## Calculated maximum atomic spin moment and band gap of crystals that contain copper

For 6 crystals that contain copper we compute the maximum atomic spin moment and band gap with LDA, using GPAW, and collect the results in the table below. The geometries rest on r2SCAN+D3(BJ), with which we relax each crystal before the calculations reported here. The calculations do not produce the mean atomic mass. We obtain it from the formula.

| crystal | mean atomic mass (u) | max. spin moment of an atom (μB) | band gap (eV) |
|---|---|---|---|
| CuGeO3 (Pmma) | 37 | 0.28 | 0.000 |
| Li2MgCuF6 (P4/mmm) | 22 | 0.50 | 0.000 |
| CuH12C4I2N20 (P4nc) | 17 | 0.57 | 0.294 |
| CuH12C4Br2N20 (P4nc) | 14 | 0.57 | 0.368 |
| CuH12C4N20Cl2 (P4nc) | 12 | 0.58 | 0.531 |
| CuH12C4N20F2 (P4nc) | 11 | 0.59 | 0.665 |

Among these crystals, CuH12C4N20F2 has the largest maximum atomic spin moment, 0.59 μB, and CuGeO3 the smallest, 0.28 μB. Crystals with a larger maximum atomic spin moment mostly have a lower mean atomic mass.

With LDA, calculated band gaps typically fall below the measured values.